Calculated mean nearest-neighbour distance and formation energy of crystals of two elements

Calculations with PBEsol+SOC in VASP give the mean nearest-neighbour distance and formation energy listed below for 12 crystals of two elements. The mean atomic masses are obtained from the formulas, not from the calculations.

| crystal | structure | mean nearest-neighbour distance (Å) | formation energy (eV/atom) | mean atomic mass (u) |
|---|---|---|---|---|
| Sn3Pb | I-42d | 3.03 | 0.018 | 141 |
| TaAu | P4/mmm | 2.86 | -0.101 | 189 |
| Ag3Pt | Cu3Au type | 2.83 | 0.030 | 130 |
| CuAg3 | Cu3Au type | 2.79 | 0.067 | 97 |
| TaPt | P4/mmm | 2.79 | -0.645 | 188 |
| GeSn | zinc blende | 2.66 | 0.025 | 96 |
| CuPt | WC type | 2.64 | -0.119 | 129 |
| VAl3 | I4/mmm | 2.64 | -0.288 | 33 |
| VMo | CsCl type | 2.63 | -0.124 | 73 |
| RuSi | CsCl type | 2.52 | -0.714 | 65 |
| BeAu | P2_13 | 2.47 | -0.226 | 103 |
| ZrN | rock salt | 2.28 | -1.970 | 53 |

As a general tendency, the mean nearest-neighbour distance is larger where the formation energy is higher. One exception concerns CuAg3 and Sn3Pb. The formation energy is higher for CuAg3 (0.067 eV/atom) than for Sn3Pb (0.018 eV/atom), while the mean nearest-neighbour distance of CuAg3, at 2.79 Å, is smaller than that of Sn3Pb, at 3.03 Å. The formation energy is highest for CuAg3, at 0.067 eV/atom, and lowest for ZrN, at -1.970 eV/atom.